Calculated gap between filled and empty levels and maximum atomic spin moment for point defects in crystals that contain oxygen

Here we look at 8 point defects in crystals that contain oxygen. Their gap between filled and empty levels and maximum atomic spin moment were calculated with PBEsol+D3, using GPAW, and are given in the table. The geometries were relaxed first, using PBEsol, and then kept fixed for these calculations.

\begin{tabular}{lrrrr}
\hline
crystal & crystal structure & defect & gap between filled and empty levels (eV) & max. spin moment of an atom (μB) \\
\hline
SiO2 & P4\_32\_12 & Sb-doped, cell of 24 atoms & 0.60 & 0.193 \\
SiGeO4 & C222\_1 & Si vacancy, cell of 23 atoms & 1.23 & 0.598 \\
GaAgO2 & R-3m & O interstitial, cell of 29 atoms & 0.09 & 0.415 \\
In2Cd3SnO8 & Cm & Hg-doped, cell of 28 atoms & 0.00 & 0.168 \\
Si3GeO8 & P-4 & Ga-doped, cell of 24 atoms & 0.25 & 0.267 \\
ZnGa2O4 & spinel & Zn vacancy, cell of 27 atoms & 0.00 & 0.265 \\
CsIO3 & R3m & 25\% Si, −1.6\% biaxial strain in the (0001) plane & 0.00 & 0.095 \\
BaSb2O6 & P-31m & Sb vacancy, cell of 26 atoms & 0.31 & 0.416 \\
\hline
\end{tabular}

Crystals with a larger maximum atomic spin moment mostly also have a larger gap between filled and empty levels. The O interstitial in GaAgO2 and Sb-doped SiO2 depart from this pattern. The maximum atomic spin moment is larger for the O interstitial in GaAgO2 (0.415 μB) than for Sb-doped SiO2 (0.193 μB), yet the gap between filled and empty levels of the O interstitial in GaAgO2, at 0.09 eV, is smaller than the 0.60 eV found for Sb-doped SiO2.